For 6 films that contain tungsten, the work function, density of states near the Fermi level and surface energy were calculated with PBE in ABINIT, and the results are collected in the table.

\begin{tabular}{lrrrrr}
\hline
crystal & crystal structure & film & work function (eV) & DOS within 0.2 eV of the Fermi level (states/eV per atom) & surface energy (J/m²) \\
\hline
W2Mo(010) & Cmmm & 4.8 Å & 4.1 & 1.93 & 3.809 \\
W2MoSi6(110) & Fmmm & 5.9 Å & 4.8 & 0.55 & 2.377 \\
WMoSi4(100) & C2/m & 7.9 Å & 4.5 & 0.55 & 2.354 \\
TaW2Si6(001) & Fmmm & 13.8 Å & 4.4 & 0.48 & 2.252 \\
WSi2(101) & I4/mmm & 12.0 Å & 5.0 & 0.43 & 2.102 \\
WMoN2(11-20) & P3m1 & 4.4 Å & 3.6 & 0.49 & 1.300 \\
\hline
\end{tabular}

The surface energy ranges from 1.300 J/m² for WMoN2(11-20) to 3.809 J/m² for W2Mo(010). On the whole, the density of states near the Fermi level and the surface energy rise together: where the density of states near the Fermi level is higher, the surface energy is mostly higher too. One counterexample is WMoN2(11-20), whose density of states near the Fermi level of 0.49 states/eV per atom is higher than that of TaW2Si6(001) (0.48 states/eV per atom), although its surface energy, 1.300 J/m², is lower than the 2.252 J/m² of TaW2Si6(001).